Values of elastic constant C12, transverse speed of sound and mean nearest-neighbour distance across crystals that contain ruthenium

We ran MACE-MPA-0 calculations in MACE on 9 crystals that contain ruthenium and collected their elastic constant C12, transverse speed of sound and mean nearest-neighbour distance in the table below.

| crystal | C12 (GPa) | transverse speed of sound (km/s) | mean nearest-neighbour distance (Å) |
|---|---|---|---|
| ScRuBi2O6 (R3) | 107 | 2.2 | 2.129 |
| Sr3Ti2RuO9 (P4/mmm) | 115 | 3.9 | 2.130 |
| Ru8Si7Ge (R3) | 113 | 3.6 | 2.414 |
| CoCuRu (P3m1) | 143 | 3.0 | 2.532 |
| Al3NiRhRu (P4mm) | 126 | 3.8 | 2.549 |
| RuGe (CsCl type) | 167 | 2.8 | 2.620 |
| GaRu (CsCl type) | 130 | 2.9 | 2.631 |
| TiNbRu4 (F-43m) | 211 | 2.2 | 2.685 |
| TaVRuW (F-43m) | 223 | 2.6 | 2.713 |

The mean nearest-neighbour distance and the elastic constant C12 mostly rise together here, with a few crystals out of step. For Ru8Si7Ge and Sr3Ti2RuO9 the rule breaks down. The mean nearest-neighbour distance is 2.414 Å for Ru8Si7Ge and 2.130 Å for Sr3Ti2RuO9, while the elastic constant C12 is 113 GPa for Ru8Si7Ge and 115 GPa for Sr3Ti2RuO9, so the elastic constant C12 of Ru8Si7Ge is lower. The highest elastic constant C12 belongs to TaVRuW, with 223 GPa, and the lowest elastic constant C12 to ScRuBi2O6, with 107 GPa.